The table lists Fermi velocity and density of states near the Fermi level for 6 crystals that contain carbon. All values were calculated with PW91 in FLEUR MaX-R8.1. Structure relaxation used a different method: r2SCAN.

| crystal | mean Fermi velocity (×10⁵ m/s) | DOS within 0.2 eV of the Fermi level (states/eV per atom) |
|---|---|---|
| WMoC2 (Pmm2) | 4.9 | 0.19 |
| SnGeSiC (Pmm2) | 8.0 | 0.29 |
| ZrC2 (P6/mmm) | 8.0 | 0.32 |
| VWCN (R3m) | 4.5 | 0.45 |
| TaNbCN (P3m1) | 3.8 | 0.51 |
| CdGeCO (P3m1) | 3.0 | 0.63 |

Sorting by density of states near the Fermi level roughly reverses the order by Fermi velocity. The crystals with a higher density of states near the Fermi level mostly show a lower Fermi velocity. Compare ZrC2 with WMoC2. The density of states near the Fermi level of ZrC2 is higher, at 0.32 states/eV per atom against 0.19 states/eV per atom. The Fermi velocity of ZrC2 is higher, at 8.0 ×10⁵ m/s against 4.9 ×10⁵ m/s. This breaks the trend.

Not all of these crystals are known to be makeable. The calculations do not settle this. Some exist only on paper.